## Crystals that contain gallium compared by maximum atomic spin moments

Here we compare 9 crystals that contain gallium. We calculate their maximum atomic spin moments with PBE, using CP2K 2026.2. All structures here are relaxed beforehand with LDA. The formula fixes the mean atomic mass, so no calculation enters it.

| crystal | structure | mean atomic mass (u) | max. spin moment of an atom (μB) |
|---|---|---|---|
| Mn6GaAgN2 | Fm-3m | 53.52 | 1.41 |
| YGa6Fe6 | Immm | 64.79 | 1.91 |
| Mn2CrGaN | P4/mmm | 49.12 | 1.91 |
| Mn6ZnGaN2 | Fm-3m | 49.27 | 1.27 |
| ScGa6Fe6 | Immm | 61.41 | 1.88 |
| Mn3GaN | Pm-3m | 49.71 | 1.01 |
| HfGa6Fe6 | Immm | 71.68 | 1.83 |
| ZrGa6Fe6 | Immm | 64.97 | 1.87 |
| GaIn4CuO8 | F-43m | 51.47 | 0.00 |

The mean atomic mass does not follow the maximum atomic spin moment in any clear way across these crystals.